For 6 crystals of space group P-3m1 that contain sulfur, we calculated the shear modulus, longitudinal speed of sound, elastic constant C44 and lattice parameter c with PBE, using the unnamed code. The results are given below.

```
crystal    shear modulus (GPa)  longitudinal speed of sound (km/s)  C44 (GPa)   c (Å)
Ge3TeS2                  43.81                                4.78         59   9.724
Cd2PbSe2S                24.51                                3.61         27  10.103
SnPb2S3                  30.63                                3.77         43  10.319
Eu3Te2S                  26.99                                3.37         38  11.003
Pb3Te2S                  24.88                                3.12         38  11.054
ScGaAu2S4                20.76                                3.94          9  14.534
```

The highest shear modulus in the set belongs to Ge3TeS2, at 43.81 GPa, while ScGaAu2S4 has the lowest shear modulus, at 20.76 GPa. Crystals with a higher shear modulus tend to have a higher elastic constant C44 as well.